For 9 crystals of space group P4/mmm, the net spin moments per atom were calculated with VASP at the LDA level and are given in the table. Before the calculations, the structures were relaxed using r2SCAN. The column of mean atomic mass is derived from the formula of each crystal rather than calculated.

```json
[
  {"crystal": "Ti2CoW", "net moment per atom (μB)": 0.00, "mean atomic mass (u)": 84.6},
  {"crystal": "NbCo6Mo", "net moment per atom (μB)": 0.38, "mean atomic mass (u)": 67.8},
  {"crystal": "SrTiBi2O6", "net moment per atom (μB)": 0.19, "mean atomic mass (u)": 64.9},
  {"crystal": "Mn2AlCo4Ge", "net moment per atom (μB)": 1.13, "mean atomic mass (u)": 55.7},
  {"crystal": "Ti4Al3CoCu8", "net moment per atom (μB)": 0.08, "mean atomic mass (u)": 52.5},
  {"crystal": "BaYFe2O5", "net moment per atom (μB)": 0.79, "mean atomic mass (u)": 46.4},
  {"crystal": "Sr3Zr2RuO9", "net moment per atom (μB)": 0.00, "mean atomic mass (u)": 46.0},
  {"crystal": "SrTiRu2O6", "net moment per atom (μB)": 0.09, "mean atomic mass (u)": 43.4},
  {"crystal": "Sr3Ti2RuO9", "net moment per atom (μB)": 0.02, "mean atomic mass (u)": 40.2}
]
```

For the 5 crystals that contain titanium, the mean net spin moment per atom is 0.08 μB. The rest have a mean of 0.57 μB. No clear relation between the net spin moment per atom and the mean atomic mass can be seen in this table.